For 7 point defects in crystals that contain germanium, the density of states near the Fermi level, maximum shift of a host atom, defect formation energy and outward shift of the neighbours were calculated with r2SCAN, using VASP, and are collected in the table.

| crystal | crystal structure | defect | DOS within 0.4 eV of the Fermi level (states/eV per atom) | max. shift of a host atom (Å) | defect formation energy (eV) | mean outward shift of neighbours (Å) |
|---|---|---|---|---|---|---|
| W3MoSi6Ge2 | Pm | Si vacancy (next to 1 Mo, 5 Si and 4 W), cell of 23 atoms | 0.4 | 0.137 | 2.8 | -0.02 |
| Nb2Mo2Si5Ge3 | Amm2 | Ge vacancy (site 3 of 3), cell of 35 atoms | 0.4 | 0.080 | 2.6 | 0.00 |
| Ge3C | R3m | C-on-Ge antisite (next to 3 C), cell of 28 atoms | 0.2 | 0.454 | 2.6 | -0.45 |
| Ge7C | P3m1 | C-on-Ge antisite (site 3 of 7), cell of 32 atoms | 0.1 | 0.379 | 2.4 | -0.29 |
| Si2Ge5Sn | P3m1 | Sn-on-Ge antisite (next to 4 Si), cell of 32 atoms | 0.1 | 0.136 | 0.3 | 0.11 |
| Si5GeSn2 | R3m | Sn-on-Ge antisite, cell of 32 atoms | 0.0 | 0.159 | 0.3 | 0.11 |
| Si4GePb | P3m1 | Si vacancy (site 2 of 4), cell of 23 atoms | 0.2 | 2.178 | 0.2 | -0.59 |

Where the maximum shift of a host atom is larger, the outward shift of the neighbours is usually smaller. Not all crystals follow this pattern. For the Sn-on-Ge antisite in Si5GeSn2, the maximum shift of a host atom is 0.159 Å and thus larger than the 0.080 Å of the Ge vacancy in Nb2Mo2Si5Ge3, while the outward shift of the neighbours of the Sn-on-Ge antisite in Si5GeSn2 (0.11 Å) is larger than that of the Ge vacancy in Nb2Mo2Si5Ge3 (0.00 Å). Defect energies are given for neutral defects, with atoms exchanged with the pure elements.